# Mean nearest-neighbour distance and lattice parameter c for a set of crystals of space group P6_322 that contain nitrogen

For 7 crystals of space group P6_322 that contain nitrogen I computed mean nearest-neighbour distance and lattice parameter c at the MACE-MPA-0 level in MACE 0.3.16. The table gives the values. The column with the mean atomic mass comes from the formulas, not from the calculations.

\begin{tabular}{lrrr}
\hline
crystal & mean nearest-neighbour distance (Å) & c (Å) & mean atomic mass (u) \\
\hline
Zr3CN2 & 2.322 & 5.5489 & 52.28 \\
Zr3C2N & 2.334 & 5.5453 & 51.95 \\
Co3N & 1.864 & 4.2163 & 47.70 \\
Ni3N & 1.875 & 4.2960 & 47.52 \\
Fe3N & 1.909 & 4.3180 & 45.39 \\
V3N & 1.989 & 4.5594 & 41.71 \\
Mg3N & 2.175 & 5.0390 & 21.73 \\
\hline
\end{tabular}

In most cases I see a larger mean nearest-neighbour distance go along with a larger lattice parameter c. An exception is Zr3CN2: its lattice parameter c (5.5489 Å) is larger than that of Zr3C2N (5.5453 Å), yet its mean nearest-neighbour distance (2.322 Å) is smaller than that of Zr3C2N (2.334 Å). The largest value of lattice parameter c in this set, 5.5489 Å, is that of Zr3CN2. The smallest, 4.2163 Å, is that of Co3N.